Below are the maximum gap near the Fermi level and distance to the site's neighbours of 14 point defects in crystals that contain sulfur. Each value comes from an r2SCAN+rVV10 calculation carried out in VASP.

| crystal | crystal structure | defect | max. gap near the Fermi level (eV) | mean distance to neighbours (Å) |
|---|---|---|---|---|
| PtSn2Se5S | Cm | 20% As | 0.21 | 2.64 |
| ZrSnS4 | P2/m | Se-doped, cell of 24 atoms | 0.24 | 2.71 |
| Sn2Sb2Te4S | P-3m1 | Ge-doped, cell of 36 atoms | 0.25 | 3.04 |
| GeSb2Te3S | R3m | Bi-doped, cell of 28 atoms | 0.31 | 2.99 |
| GeSnSeS | Pm | 25% Bi | 0.32 | 2.90 |
| GeS | Pnma | 6.25% Si | 0.41 | 2.52 |
| GeSnTeS | R3m | Bi-doped, cell of 28 atoms | 0.45 | 3.03 |
| Ge4Se3S | Pm | 6.25% Ga | 0.50 | 2.47 |
| MoSeS | R3m | 25% Cl | 0.70 | 2.51 |
| SnSeS | P3m1 | 12.5% Al | 0.72 | 2.49 |
| ZnCdHgS3 | C2 | Ga-doped, cell of 24 atoms | 0.79 | 2.32 |
| MnPS3 | C2/m | Co-doped, cell of 30 atoms | 0.85 | 2.51 |
| Ge2SeS | Pm | 12.5% As | 0.87 | 2.51 |
| Zn3Cd2S5 | R3m | Cu-doped, cell of 30 atoms | 1.65 | 2.31 |

The distance to the site's neighbours and the maximum gap near the Fermi level largely run against each other: a larger distance to the site's neighbours usually comes with a smaller maximum gap near the Fermi level. Bi-doped GeSnTeS and PtSn2Se5S with 20% As provide a counterexample. The distance to the site's neighbours of Bi-doped GeSnTeS is larger (3.03 Å against 2.64 Å), but the maximum gap near the Fermi level of Bi-doped GeSnTeS is larger (0.45 eV against 0.21 eV). Another counterexample follows from comparing Co-doped MnPS3 with Ge4Se3S with 6.25% Ga. Although the distance to the site's neighbours of Co-doped MnPS3 is larger (2.51 Å against 2.47 Å), the maximum gap near the Fermi level of Co-doped MnPS3 is larger, with 0.85 eV compared with 0.50 eV for Ge4Se3S with 6.25% Ga. Although the distance to the site's neighbours of Ga-doped ZnCdHgS3 (2.32 Å) is close to that of Cu-doped Zn3Cd2S5 (2.31 Å), their maximum gaps near the Fermi level differ clearly: 0.79 eV against 1.65 eV.